Values of density, band gap and volume per atom are given for 8 crystals of space group C2/c that contain germanium. They were obtained from r2SCAN calculations run in VASP.

| crystal | density (g/cm³) | band gap (eV) | volume per atom (Å³) |
|---|---|---|---|
| SiGe2SnO8 | 6.1 | 2.632 | 9.592 |
| Al2Ge2O7 | 4.1 | 4.357 | 11.478 |
| Ni5Ge3 | 8.8 | 0.000 | 12.114 |
| Sc2Ge2O7 | 4.2 | 5.046 | 12.535 |
| TiGe2O6 | 4.1 | 3.761 | 12.907 |
| Y2Ge2O7 | 4.7 | 4.649 | 14.056 |
| TiSiGe | 5.5 | 0.000 | 14.934 |
| Ge3TeSe2 | 5.8 | 0.239 | 23.817 |

No clear relation between volume per atom and band gap appears in this table. For the 5 members that contain oxygen, the mean volume per atom is 12.114 Å³. For all other members it is 16.955 Å³.